**Table of minimum direct gaps for crystals that contain zirconium**

I used VASP with r2SCAN to calculate the minimum direct gaps of 10 crystals that contain zirconium. The table collects the results. I had relaxed the crystal structures with PBEsol before these calculations. No calculation was needed for the mean atomic mass, since the formula fixes it.

| crystal | structure | minimum direct gap (eV) | mean atomic mass (u) |
|---|---|---|---|
| ZrO2 | Pbcn | 4.91 | 41.1 |
| BaSrZr2O6 | P4/mmm | 4.09 | 50.3 |
| BaCaZrHfO6 | Pmmm | 4.05 | 54.3 |
| BaZr2PbO6 | P4/mmm | 3.94 | 62.3 |
| ZrHfSi2O8 | Amm2 | 3.86 | 37.8 |
| KScZr2O6 | I-42m | 3.72 | 36.2 |
| ZrHfSn2O8 | P422 | 3.59 | 52.9 |
| ZrTi2SnO8 | P-4m2 | 2.99 | 36.1 |
| KCaZrNbO6 | F-43m | 2.85 | 35.9 |
| BaNaZrBiO6 | F-43m | 1.82 | 55.7 |

In these data the mean atomic mass shows no clear dependence on the minimum direct gap.

Calculations of this kind do not show whether all of these crystals can be made, and some of them exist only on paper.